# Calculated density and mean nearest-neighbour distance of crystals that contain cadmium

For 12 crystals that contain cadmium, the density and mean nearest-neighbour distance were calculated with PET-OMat-S+D3(BJ) using UPET 0.3.1, and the results are collected in the following table. Of the quantities in the table, the mean atomic mass is the one that follows from the formula rather than from a calculation.

| crystal | density (g/cm³) | mean nearest-neighbour distance (Å) | mean atomic mass (u) |
|---|---|---|---|
| MgCdTeS (P3m1) | 4.305 | 2.615 | 74.09 |
| Lu2CdS4 (spinel) | 5.905 | 2.572 | 84.37 |
| CdCu2SnO4 (P-3m1) | 6.780 | 2.121 | 52.78 |
| Cd4TeSe3 (P3m1) | 5.604 | 2.671 | 101.77 |
| ZnCd2Te2S (Imm2) | 5.500 | 2.609 | 96.24 |
| Cs4CdPb3Br12 (Im-3m) | 4.658 | 3.119 | 111.22 |
| Zn3Cd2S5 (R3m) | 4.459 | 2.368 | 58.13 |
| CdSnO2 (P4mm) | 6.588 | 2.214 | 65.78 |
| CdSnO3 (R-3) | 6.961 | 2.106 | 55.82 |
| MgCdSe2 (P3m1) | 4.488 | 2.588 | 73.66 |
| Zn2CdSeS2 (P3m1) | 4.784 | 2.374 | 64.38 |
| CdHgSeS (P3m1) | 6.441 | 2.587 | 106.01 |

In these crystals, a larger mean nearest-neighbour distance generally goes along with a higher mean atomic mass. Comparing MgCdTeS with CdHgSeS shows a departure from the tendency: MgCdTeS has the larger mean nearest-neighbour distance (2.615 Å versus 2.587 Å) but the lower mean atomic mass (74.09 u versus 106.01 u). The mean nearest-neighbour distance ranges from 2.106 Å for CdSnO3 to 3.119 Å for Cs4CdPb3Br12.